### Calculated band gaps of crystals of space group I4_1/amd

For 13 crystals of space group I4_1/amd, the band gaps were obtained from SCAN calculations carried out with VASP 6.6.1, and the results are collected in the following table. Before the calculations, the structures were relaxed with PBEsol. Mean atomic masses are fixed by the chemical formula and therefore require no calculation.

| crystal | band gap (eV) | mean atomic mass (u) |
|---|---|---|
| SiO2 | 6.92 | 20.03 |
| NaScO2 | 4.09 | 24.99 |
| TiO2 | 2.50 | 26.62 |
| VO2 | 0.00 | 27.65 |
| Fe2PO5 | 0.00 | 27.83 |
| GeO2 | 2.93 | 34.88 |
| Ti2N | 0.00 | 36.58 |
| LiInO2 | 2.47 | 38.44 |
| ZrO2 | 4.50 | 41.07 |
| HfSiO4 | 5.98 | 45.10 |
| MgWO4 | 4.71 | 45.36 |
| SnO2 | 2.10 | 50.24 |
| HfO2 | 4.98 | 70.16 |

Replacing one element by its heavier congeners gives TiO2 2.50 eV, ZrO2 4.50 eV, HfO2 4.98 eV, and the band gap increases each time. The values of the mean atomic mass and the band gap vary independently of each other in this table, as far as can be seen.